Calculated mean nearest-neighbour distance, formation energy and density for crystals that contain tin

Below are the mean nearest-neighbour distance, formation energy and density of 9 crystals that contain tin. All values were calculated with PET-MAD-S 1.6 using UPET.

| crystal | mean nearest-neighbour distance (Å) | formation energy (eV/atom) | density (g/cm³) |
|---|---|---|---|
| Ta2GeSn (P3m1) | 2.676 | 0.5528 | 10.2 |
| Nb2VSn (Ama2) | 2.662 | -0.1481 | 8.4 |
| La5Sn3 (P6_3/mcm) | 3.294 | -0.8231 | 6.3 |
| GeSnTe2 (R-3m) | 3.054 | -0.1386 | 6.3 |
| Ge3Sn5C2 (Cm) | 2.316 | 0.5601 | 6.1 |
| Zr2GeSn2C3 (Cmm2) | 2.258 | 0.3392 | 5.8 |
| SiGe4Sn3 (P-43m) | 2.523 | 0.0478 | 5.2 |
| Ba2TiSnSe6 (Pmm2) | 2.653 | -1.4023 | 5.1 |
| SnF2 (P4_12_12) | 2.092 | -2.4075 | 4.8 |

At the top end of the mean nearest-neighbour distance column is La5Sn3 (3.294 Å), and at the bottom end is SnF2 (2.092 Å). Where the mean nearest-neighbour distance is larger, the density is usually higher too. A case that breaks the pattern is La5Sn3 next to Ta2GeSn. Its mean nearest-neighbour distance is larger, 3.294 Å compared with 2.676 Å, and still its density is lower, 6.3 g/cm³ compared with 10.2 g/cm³. The same happens with Ba2TiSnSe6 and Ge3Sn5C2. At 2.653 Å, Ba2TiSnSe6 has the larger mean nearest-neighbour distance (2.316 Å for Ge3Sn5C2), and still its density of 5.1 g/cm³ is lower than the 6.1 g/cm³ found for Ge3Sn5C2. With a mean nearest-neighbour distance of 2.662 Å for Nb2VSn and 2.653 Å for Ba2TiSnSe6, the two are close, yet the density is 8.4 g/cm³ for Nb2VSn and 5.1 g/cm³ for Ba2TiSnSe6.